# Refractive index and minimum direct gap calculated for crystals of three elements

The table gives the refractive index and minimum direct gap calculated for 13 crystals of three elements. The calculations were performed with VASP 6.6.1 at the HLE16 level. All calculations were performed on geometries previously relaxed with r2SCAN. The mean atomic mass was obtained from the formula and not from the calculations.

| crystal | structure | mean atomic mass (u) | long-wavelength refractive index | minimum direct gap (eV) |
|---|---|---|---|---|
| AlAgTe2 | I-42d | 98 | 2.487 | 1.9 |
| Ba2HfS4 | I4/mmm | 83 | 2.387 | 1.3 |
| Mg3ZnTe4 | P-43m | 81 | 2.180 | 2.8 |
| AlAgSe2 | I-42d | 73 | 2.210 | 2.5 |
| LuTaO4 | Cmc2_1 | 70 | 2.096 | 3.7 |
| LaTaO4 | Cmc2_1 | 64 | 2.371 | 2.0 |
| YIn3O6 | R3 | 53 | 1.954 | 3.2 |
| GaIn3O6 | R3 | 51 | 1.980 | 2.5 |
| ZnGeP2 | I-42d | 50 | 3.003 | 1.8 |
| ScIn3O6 | R3 | 49 | 2.009 | 3.3 |
| AlIn3O6 | R3 | 47 | 1.931 | 2.8 |
| Mg3ZnS4 | P-43m | 33 | 1.870 | 4.5 |
| SiC2N4 | Pn-3m | 15 | 1.526 | 4.8 |

The refractive index ranges from 1.526 for SiC2N4 to 3.003 for ZnGeP2. On the whole, crystals with a higher refractive index are found to have a smaller minimum direct gap. This tendency does not hold for LuTaO4 and AlIn3O6. Although LuTaO4 has the higher refractive index of the two (2.096 against 1.931), its minimum direct gap, 3.7 eV, is larger than that of AlIn3O6, 2.8 eV. An additional counterexample is provided by Mg3ZnTe4 relative to GaIn3O6. The higher refractive index is found for Mg3ZnTe4 (2.180, as opposed to 1.980), while the minimum direct gap of Mg3ZnTe4, at 2.8 eV, is larger than that of GaIn3O6 at 2.5 eV.